Films that contain caesium: band gap, surface energy and electron affinity

The table below lists band gap, surface energy and electron affinity for 10 films that contain caesium, calculated with PBEsol in GPAW 26.7.0.

| crystal | crystal structure | film | band gap (eV) | surface energy (J/m²) | electron affinity (eV) |
|---|---|---|---|---|---|
| Cs2TeI6(111) | Fm-3m | 13.4 Å | 1.34 | 0.1 | 4.3 |
| Cs2HfCl6(111) | Fm-3m | 6.0 Å | 4.26 | 0.1 | 2.6 |
| CsMgCl3(10-10) | P6_3/mmc | 18.7 Å | 5.17 | 0.1 | 1.1 |
| Cs2BrCl(11-20) | R-3m | 5.0 Å | 4.27 | 0.2 | 1.3 |
| CsHClF(010) | Ima2 | 10.3 Å | 4.99 | 0.1 | 1.6 |
| Cs2SnI4Br2(110) | Imm2 | 6.6 Å | 0.78 | 0.1 | 4.9 |
| Cs5RbCl6(10-10) | P-3m1 | 12.6 Å | 3.29 | 0.3 | 2.1 |
| CsTlICl(110) | P4mm | 17.1 Å | 2.62 | 0.1 | 2.3 |
| CsInSe3(100) | P2_1/c | 8.0 Å | 1.75 | 0.1 | 3.0 |
| CsLuS2(11-20) | R-3m | 4.0 Å | 2.87 | 0.4 | 2.2 |

At the top of the band gap range is CsMgCl3(10-10) with 5.17 eV. At the bottom is Cs2SnI4Br2(110) with 0.78 eV. Electron affinity and band gap tend to move in opposite directions: where electron affinity is larger, band gap is usually smaller. Compare Cs2HfCl6(111) and CsLuS2(11-20): Cs2HfCl6(111) has the larger electron affinity (2.6 eV, 2.2 eV), yet its band gap of 4.26 eV is larger than that of CsLuS2(11-20), 2.87 eV. The 6 crystals that contain chlorine have a mean band gap of 4.10 eV. The others average 1.69 eV.